This section reports minimum direct gap, effective hole mass and effective electron mass of 10 crystals of four elements, computed with rev-vdW-DF2 in CP2K. Geometry relaxation had been carried out with PBEsol and was not repeated here.

```
crystal     structure  minimum direct gap (eV)  hole mass (mₑ)  electron mass (mₑ)
YScAlN3          P3m1                    2.566             2.0                 0.3
MgHfAl2O6      P4/mmm                    2.891             1.8                 0.4
LuAlGa2S6          R3                    1.303             0.9                 0.2
Cd3Pb2SeS4       Imm2                    1.058             0.9                 1.1
Li2CdSnS4      Pmn2_1                    2.007             0.8                 0.3
Mg3TeSeS         P3m1                    1.162             0.5                 0.2
YSc2InN4         P2/m                    0.768             0.4                 0.3
Cu8SeSO2        F-43m                    1.155             0.4                 0.6
Al2GaIn3N6         Cm                    0.916             0.4                 0.1
AlGaIn3P5        Imm2                    1.079             0.2                 0.1
```

There is a tendency for the effective hole mass to be larger in crystals whose minimum direct gap is larger, with some exceptions. The tendency does not hold for Mg3TeSeS compared with Cd3Pb2SeS4. With a larger minimum direct gap (1.162 eV, against 1.058 eV for Cd3Pb2SeS4), Mg3TeSeS has a smaller effective hole mass, 0.5 mₑ against 0.9 mₑ. For the 3 crystals in the table that contain indium, the minimum direct gap averages 0.921 eV. The remaining crystals average 1.735 eV. The largest minimum direct gap in the table belongs to MgHfAl2O6 (2.891 eV), the smallest to YSc2InN4 (0.768 eV).

Whether each of these crystals can be synthesised is not shown by calculations of this kind, and some are known only on paper.